Computed values of density, shear modulus, Poisson's ratio and bulk modulus across crystals that contain tungsten

The following table contains 12 crystals that contain tungsten. For each, the density, shear modulus, Poisson's ratio and bulk modulus were computed with rVV10 in the unnamed code.

```
crystal,structure,density (g/cm³),shear modulus (GPa),Poisson's ratio,bulk modulus (GPa)
WTeSe,P-3m1,9.03,30.78,0.224,46
W3MoTe8,P-6m2,8.68,28.32,0.218,41
W3MoSe8,P-6m2,8.29,33.14,0.233,51
WMoTe4,Pmmn,8.22,27.66,0.221,40
WMoTe4,Cm,8.18,25.10,0.241,40
WMo3Te8,P-6m2,7.77,27.09,0.226,40
WMo3Te8,Pmm2,7.76,27.07,0.226,40
W4TeS7,P3m1,7.73,37.77,0.231,58
ZnWO4,P2/c,7.60,48.65,0.350,145
Ag2WSe4,I-42m,6.19,13.32,0.272,25
WMoS4,P-6m2,6.08,37.36,0.238,59
NbWMo2S8,P-6m2,5.31,32.61,0.261,57
```

Of the crystals in the table, WTeSe has the highest density at 9.03 g/cm³, and NbWMo2S8 the lowest at 5.31 g/cm³. Across the table, the Poisson's ratio tends to decrease as the density increases, though not in every case.

The tendency does not hold for WMoTe4 (Cm) and W4TeS7: with 8.18 g/cm³ the density of WMoTe4 (Cm) is higher than the 7.73 g/cm³ of W4TeS7, while the Poisson's ratio of WMoTe4 (Cm), 0.241, is higher than that of W4TeS7, 0.231. Another exception is found for W3MoSe8 and WMo3Te8 (P-6m2). Although W3MoSe8 has the higher density, at 8.29 g/cm³ against 7.77 g/cm³, its Poisson's ratio of 0.233 is higher than the 0.226 obtained for WMo3Te8 (P-6m2). Averaged over the 3 crystals that contain sulfur, the density is 6.37 g/cm³. For the others, the average is 7.97 g/cm³.